**Films that contain phosphorus compared by electron affinity, band gap and ionisation energy**

For 16 films that contain phosphorus the table gives electron affinity, band gap and ionisation energy. The numbers were calculated with PBEsol+D3, run in GPAW. The atoms sit where a prior PBEsol relaxation put them.

```
crystal             crystal structure                    film  electron affinity (eV)  band gap (eV)  ionisation energy (eV)
Ga3SbAsP(11-20)                  P3m1                   8.1 Å                   3.940           0.87                    4.81
AlGa2In3As3P3(010)                 Cm                  12.2 Å                   3.983           0.99                    4.97
ZnSnP2(110)                     I-42d                   7.9 Å                   4.547           0.63                    5.17
Al4As3P(10-10)                      –  14 Å, P at the surface                   3.994           1.51                    5.50
BP(110)                   zinc blende                   6.4 Å                   5.236           0.53                    5.76
Al2BAs2P(010)                       –  11 Å, P at the surface                   4.117           0.58                    4.70
AlGaPN(11-20)                    P3m1                   7.0 Å                   4.272           1.09                    5.36
Al3Sb2P(100)                     Imm2                  10.5 Å                   4.541           0.60                    5.14
Al2PN(11-20)                     P3m1                   6.9 Å                   3.825           1.48                    5.31
Ga2InP3(11-20)                   P3m1                   3.9 Å                   3.769           1.80                    5.57
AlGaAsP(010)                   Pmc2_1                  20.4 Å                   4.222           0.95                    5.17
Ga3AsP2(11-20)                   P3m1                   7.8 Å                   4.185           1.05                    5.24
In3SbAsP(010)                      Cm                   8.7 Å                   3.932           0.97                    4.91
Ga5As3P2(010)                      Cm                   5.9 Å                   4.970           0.21                    5.18
Cd2PI(11-20)                     P3m1                   6.5 Å                   3.877           1.53                    5.41
Al2InAsP2(11-20)                 P3m1                  10.0 Å                   4.521           0.92                    5.44
```

The largest electron affinity belongs to BP(110), at 5.236 eV, and the smallest electron affinity to Ga2InP3(11-20), at 3.769 eV. On the whole, the crystals with a larger band gap are the ones with a smaller electron affinity.

The trend fails for AlGaPN(11-20) and Ga3SbAsP(11-20). AlGaPN(11-20) leads in band gap, 1.09 eV to 0.87 eV, and yet its electron affinity of 4.272 eV is larger than the 3.940 eV of Ga3SbAsP(11-20). A further case that does not fit is Al2InAsP2(11-20) against Al2BAs2P(010). Here Al2InAsP2(11-20) has the larger band gap, 0.92 eV to 0.58 eV, but its electron affinity is larger, 4.521 eV to 4.117 eV.